In this table you will find 13 films that contain rhodium. I computed their work function and density of states near the Fermi level with PBEsol, running GPAW.

<table>
<tr><th>crystal</th><th>crystal structure</th><th>film</th><th>work function (eV)</th><th>DOS within 0.2 eV of the Fermi level (states/eV per atom)</th></tr>
<tr><td>Al3NiPtRh(100)</td><td>Amm2</td><td>4.2 Å</td><td>4.852</td><td>0.575</td></tr>
<tr><td>RhIrO4(010)</td><td>Cmmm</td><td>12.7 Å</td><td>6.202</td><td>0.650</td></tr>
<tr><td>Al7Rh2Ru2(001)</td><td>–</td><td>9 Å, Ru at the surface</td><td>4.427</td><td>0.688</td></tr>
<tr><td>In2Fe3Rh5(110)</td><td>–</td><td>10 Å, In at the surface</td><td>4.424</td><td>0.719</td></tr>
<tr><td>MnRh(110)</td><td>–</td><td>8 Å, Mn at the surface</td><td>4.686</td><td>1.036</td></tr>
<tr><td>RhO2(001)</td><td>rutile</td><td>4.6 Å</td><td>5.334</td><td>1.042</td></tr>
<tr><td>Hf2VRh(110)</td><td>P4/mmm</td><td>9.1 Å</td><td>4.130</td><td>1.060</td></tr>
<tr><td>Nb2CuRh(110)</td><td>–</td><td>8 Å, Cu at the surface</td><td>4.104</td><td>1.093</td></tr>
<tr><td>Co2PdRh(001)</td><td>–</td><td>9 Å, Rh at the surface</td><td>4.867</td><td>1.259</td></tr>
<tr><td>Co2Rh(10-10)</td><td>P-3m1</td><td>8.9 Å</td><td>4.817</td><td>1.259</td></tr>
<tr><td>RhRu(11-20)</td><td>WC type</td><td>6.7 Å</td><td>4.560</td><td>1.502</td></tr>
<tr><td>PdRh(110)</td><td>P4/mmm</td><td>5.8 Å</td><td>5.104</td><td>1.942</td></tr>
<tr><td>PdPtRh2(110)</td><td>–</td><td>8 Å, Pt at the surface</td><td>5.505</td><td>1.948</td></tr>
</table>

A plot of work function against density of states near the Fermi level for these crystals would show no clear trend. If we sort the table by work function, Nb2CuRh(110) comes at one end with 4.104 eV and RhIrO4(010) at the other with 6.202 eV. I would single out RhO2(001) and Hf2VRh(110): close in density of states near the Fermi level (1.042 states/eV per atom, 1.060 states/eV per atom), clearly apart in work function (5.334 eV, 4.130 eV).